Calculations with PBEsol in GPAW 26.7.0 were carried out for 14 crystals that contain gold. The resulting Fermi velocity and density of states near the Fermi level are summarized in the table.

| crystal | structure | mean Fermi velocity (×10⁵ m/s) | DOS within 0.2 eV of the Fermi level (states/eV per atom) |
|---|---|---|---|
| Ni2AuGe | Heusler | 5.75 | 0.593 |
| AuBiSe2 | P3m1 | 4.28 | 0.253 |
| Mg3Au | P-6m2 | 8.70 | 0.347 |
| AlAgAu | R3m | 10.51 | 0.251 |
| V3Au | Cu3Au type | 2.58 | 1.661 |
| V2CrAu | P4/mmm | 2.65 | 1.072 |
| Ni2AuSn | P-6m2 | 4.54 | 0.537 |
| Ag2AuRu | Pmm2 | 3.54 | 0.723 |
| NiAu | R-3m | 2.89 | 1.310 |
| GaFe2Au | P4/mmm | 2.85 | 0.743 |
| Ni2AuSn | P4/mmm | 3.83 | 0.591 |
| AgAu2Sn | Heusler | 9.32 | 0.242 |
| AlInAu | half-Heusler | 12.28 | 0.288 |
| InAuTe2 | R3m | 4.37 | 0.221 |

Values of the Fermi velocity range from 2.58 ×10⁵ m/s for V3Au to 12.28 ×10⁵ m/s for AlInAu. In most cases, the density of states near the Fermi level is lower where the Fermi velocity is higher. An exception to this tendency is provided by AlInAu and InAuTe2: AlInAu has the higher Fermi velocity of the two (12.28 ×10⁵ m/s against 4.37 ×10⁵ m/s), yet its density of states near the Fermi level (0.288 states/eV per atom) is higher than that of InAuTe2 (0.221 states/eV per atom). Averaged over the 3 crystals that contain silver, the Fermi velocity is 7.79 ×10⁵ m/s. For the other crystals, the average is 4.97 ×10⁵ m/s.